The following table gives calculated values for 8 point defects in crystals that contain cadmium. The maximum gap near the Fermi level and change in volume per atom were computed with AM05, and all runs were performed with SIESTA 5.4.2.

| crystal | crystal structure | defect | max. gap near the Fermi level (eV) | change in volume (%) |
|---|---|---|---|---|
| Li2ZnCdP2 | R3m | Pd-doped, +2% biaxial strain in the (0001) plane, cell of 24 atoms | 0.485 | -0.6 |
| CsCdF3 | R-3m | Sr-doped, +3% biaxial strain in the (111) plane, cell of 40 atoms | 3.055 | -0.5 |
| ZnCd2Te3 | P3m1 | Li-doped, cell of 24 atoms | 1.026 | -0.1 |
| ZnCd5Se6 | R3 | Al-doped, cell of 24 atoms | 0.632 | 0.0 |
| CdS | I-4m2 | Hg-doped, +2% biaxial strain in the (001) plane, cell of 32 atoms | 0.954 | 0.1 |
| Sr3CdF8 | Pm-3m | Ca-doped, cell of 48 atoms | 5.210 | 0.2 |
| MgZn2CdO4 | Pmm2 | In-doped, −3% biaxial strain in the (100) plane, cell of 32 atoms | 0.747 | 0.6 |
| CdAs2 | I4_122 | 6.25% Bi | 0.270 | 1.8 |

Within this set of crystals, the maximum gap near the Fermi level gives no reliable indication of the change in volume per atom. Of the crystals in the table, CdAs2 with 6.25% Bi has the largest change in volume per atom, at 1.8 %, and Pd-doped Li2ZnCdP2 the smallest, at -0.6 %.